### Data on sodium-doped crystals: change in volume per atom, distance to the site's neighbours and gap between filled and empty levels

This table collects the calculated change in volume per atom, distance to the site's neighbours and gap between filled and empty levels of 12 sodium-doped crystals. All values come from PBEsol calculations carried out in VASP.

```
crystal    crystal structure                      defect  change in volume (%)  mean distance to neighbours (Å)  gap between filled and empty levels (eV)
LiBiCl6                  R-3  Na-doped, cell of 32 atoms                   2.6                           2.7892                                       0.8
ZrO2                P4_2/nmc  Na-doped, cell of 24 atoms                   2.2                           2.3675                                       0.0
LiTaGeO5                C2/c  Na-doped, cell of 32 atoms                   2.2                           2.2223                                       3.8
LiTaS2              P6_3/mmc  Na-doped, cell of 32 atoms                   2.1                           2.6266                                       0.7
Cu2ZnSnS4                I-4  Na-doped, cell of 32 atoms                   1.9                           2.5725                                       0.0
LiHf2BiO6                 R3  Na-doped, cell of 40 atoms                   1.0                           2.4655                                       3.1
MgFe2SnO6                 R3  Na-doped, cell of 40 atoms                   0.4                           2.2647                                       0.0
CaCd2P2                P-3m1  Na-doped, cell of 30 atoms                   0.0                           2.9975                                       0.0
SrB6                   Pm-3m  Na-doped, cell of 56 atoms                  -0.2                           3.0649                                       0.0
KZnF3       cubic perovskite  Na-doped, cell of 40 atoms                  -0.6                           2.8310                                       3.6
KLaTi2O6                Pmm2  Na-doped, cell of 40 atoms                  -0.7                           2.8108                                       1.9
K4HgP2                  R-3m  Na-doped, cell of 28 atoms                  -1.6                           3.5569                                       0.9
```

Within this set of crystals, the gap between filled and empty levels cannot be read off from the change in volume per atom. Averaged over the 4 crystals that contain lithium, the gap between filled and empty levels is 2.1 eV. For the others the mean is 0.8 eV.